Calculations with rev-vdW-DF2 in VASP 6.6.1 provided the layer spacing and minimum direct gap for the 9 sheets that contain tellurium in the following table.

```
crystal                       form  layer spacing (Å)  minimum direct gap (eV)
Ge2TeSe                   3 layers             5.8005                     0.47
SnPbTe2                   3 layers             6.2880                     0.47
MoTeSe                    4 layers             6.6818                     0.77
WTeSe       turned 180°, Te over W             6.8021                     0.86
MoTe2         parallel, Te over Te             7.8036                     1.11
Ga2TeS                    2 layers             8.0639                     0.29
Sc2TeSe2                  3 layers             9.6144                     0.81
SnSb2Te2S2                2 layers            13.1856                     0.19
SnBiSbTe4     parallel, Te over Bi            14.3219                     0.53
```

Sorting the entries by layer spacing gives no recognizable pattern in the minimum direct gap. Split by whether they contain tin, the crystals give mean values of layer spacing of 11.2652 Å for the 3 that do and 7.4611 Å for those that do not.